Using PBEsol in VASP, we calculated the mean nearest-neighbour distance, density and formation energy of 13 crystals of space group P-6m2, and the results are listed below. Mean atomic mass needs no calculation of the crystal. It is fixed by the formula.

```
crystal      mean nearest-neighbour distance (Å)  mean atomic mass (u)  density (g/cm³)  formation energy (eV/atom)
Y5AlP6                                    2.6667                    55            3.500                       -1.12
InNi2Ag                                   2.5557                    85            8.927                        0.08
AlCu2Sn                                   2.4839                    68            6.831                       -0.05
Cs2HfPCl                                  3.0305                   102            4.414                       -0.72
ZrNi6Si3Ge3                               2.3959                    57            7.553                       -0.52
W4Mo3N7                                   2.1628                    80           13.242                       -0.42
Cu3Si                                     2.5044                    55            7.639                        0.04
BaSrHf2S6                                 2.6834                    77            5.427                       -1.78
Ag4Bi3Sb                                  2.8484                   148           10.067                        0.07
Mn6CoMo                                   2.4304                    61            9.184                        0.07
K6SeC                                     3.1384                    41            1.959                        0.27
KBaNa4                                    3.7899                    45            1.654                        0.01
Pd4SiGe                                   2.5348                    88           10.238                       -0.50
```

The largest mean nearest-neighbour distance in the table belongs to KBaNa4 (3.7899 Å). The smallest mean nearest-neighbour distance belongs to W4Mo3N7 (2.1628 Å). In most cases, the crystals with a larger mean nearest-neighbour distance show a lower density. Exceptions exist. Take Ag4Bi3Sb: its mean nearest-neighbour distance, 2.8484 Å, is larger than that of AlCu2Sn, 2.4839 Å. Yet its density, 10.067 g/cm³, is higher than that of AlCu2Sn, 6.831 g/cm³. Pd4SiGe and ZrNi6Si3Ge3 are another exception: Pd4SiGe has the larger mean nearest-neighbour distance (2.5348 Å against 2.3959 Å), yet its density is higher (10.238 g/cm³ against 7.553 g/cm³).